The table below lists volume per atom and formation energy for 8 crystals of space group P-6m2 that contain mercury, all calculated with MACE-MPA-0 in MACE.

```
crystal,volume per atom (Å³),formation energy (eV/atom)
ScZrHg6,22.065,-0.132
HgSbTe2,38.261,0.013
MnAl9HgMo,17.095,-0.022
HgRu4Pb,16.459,0.736
HgOs4Pb,16.668,1.308
Fe4HgPb,15.585,0.529
HgPb5Te6,43.493,-0.290
ZnHgS2,23.471,-0.264
```

The volume per atom of HgPb5Te6 is largest in the table at 43.493 Å³, while that of Fe4HgPb is smallest at 15.585 Å³. Roughly speaking, volume per atom runs against formation energy: a higher formation energy mostly goes with a smaller volume per atom. HgSbTe2 and ScZrHg6 don't fit this. The formation energy of HgSbTe2 is higher (0.013 eV/atom vs. -0.132 eV/atom), but its volume per atom of 38.261 Å³ is larger than the 22.065 Å³ of ScZrHg6.